Computed Fermi velocities of crystals that contain copper

We calculate the Fermi velocities of 15 crystals that contain copper with PBEsol, using FLEUR, and collect the results in the table below. A relaxation with r2SCAN precedes these calculations and fixes the structures. The formula fixes the mean atomic mass, so this column is not a calculated result.

| crystal | structure | mean Fermi velocity (×10⁵ m/s) | mean atomic mass (u) |
|---|---|---|---|
| ZrCu | Cmcm | 2.39 | 77 |
| CuInS2 | R-3m | 3.72 | 61 |
| Cu3Pt | Cu3Au type | 5.44 | 96 |
| TiCu | P4/nmm | 3.83 | 56 |
| CoCuAgIr | P3m1 | 3.24 | 106 |
| AlNi2Cu | P4/mmm | 4.66 | 52 |
| CuAg2Sn | P3m1 | 9.38 | 99 |
| InNi2Cu | P4/mmm | 4.25 | 74 |
| Ta2AlCu | Pmmm | 4.09 | 113 |
| Hf2Cu | I4/mmm | 3.86 | 140 |
| Nb2CuRu | P4/mmm | 3.04 | 88 |
| TiCuRuW | P4mm | 3.67 | 99 |
| AlCu3 | Fm-3m | 11.72 | 54 |
| TiNbCu2 | P4mm | 3.56 | 67 |
| InCuAg2 | P3m1 | 10.57 | 99 |

We find no clear connection between the mean atomic mass and the Fermi velocity here. Averaging over the 3 crystals that contain silver, we obtain a Fermi velocity of 7.73 ×10⁵ m/s. The remaining crystals average 4.52 ×10⁵ m/s. AlCu3 gives the highest Fermi velocity, 11.72 ×10⁵ m/s. At the other end, ZrCu gives 2.39 ×10⁵ m/s.